**Values of Debye temperature, longitudinal speed of sound and Young's modulus for crystals of space group Amm2**

Below are 9 crystals of space group Amm2. Their Debye temperature, longitudinal speed of sound and Young's modulus come from calculations with PBEsol, run in Quantum ESPRESSO.

```
crystal      elastic Debye temperature (K)  longitudinal speed of sound (km/s)  Young's modulus (GPa)
TiSi3C4                              859.5                                10.2                  286.9
ZrSi3C4                              672.8                                 8.7                  217.9
TiPN3                                618.9                                 9.1                  159.1
Al4P3N                               565.9                                 8.0                  128.1
HfPN3                                459.5                                 6.7                  173.9
Li2TaNbO6                            256.6                                 4.5                   43.1
GaIn3Sb2P2                           243.9                                 4.1                   68.2
GaIn3Sb4                             201.0                                 3.6                   55.1
ZnCd3TeSe2S                          192.5                                 3.6                   44.5
```

For most crystals here, the Young's modulus and the Debye temperature change in the same direction. A higher Young's modulus usually comes with a higher Debye temperature. GaIn3Sb4 and Li2TaNbO6 go against this tendency. GaIn3Sb4 has the higher Young's modulus of the two (55.1 GPa and 43.1 GPa), but its Debye temperature of 201.0 K is lower than that of Li2TaNbO6, which is 256.6 K. The highest Young's modulus in this set belongs to TiSi3C4, and the lowest Young's modulus belongs to Li2TaNbO6. Their values are 286.9 GPa and 43.1 GPa.